**Crystals of space group P4/nmm: formation energy, shear modulus, bulk modulus and Poisson's ratio**

For 6 crystals of space group P4/nmm, the formation energy, shear modulus, bulk modulus and Poisson's ratio were calculated with PBE in VASP and are given below.

```
crystal  formation energy (eV/atom)  shear modulus (GPa)  bulk modulus (GPa)  Poisson's ratio
MnWAs                          0.15                 35.0               203.7            0.419
WSiAs                         −0.07                 79.3               167.5            0.296
AgIr                           0.19                 73.2               164.9            0.307
MoSiAs                        −0.26                 84.5               159.7            0.275
LiBeP                         −0.60                 43.1                63.1            0.222
BaZnSbF                       −1.81                 13.0                41.5            0.358
```

Of all entries, the formation energy is highest for AgIr, at 0.19 eV/atom, and lowest for BaZnSbF, at −1.81 eV/atom. A higher bulk modulus mostly goes with a higher formation energy. MnWAs has a higher bulk modulus than AgIr, 203.7 GPa against 164.9 GPa, but a lower formation energy, 0.15 eV/atom against 0.19 eV/atom. This runs against the trend. Crystals that contain arsenic, 3 in total, average −0.06 eV/atom in formation energy. The remaining crystals average −0.74 eV/atom.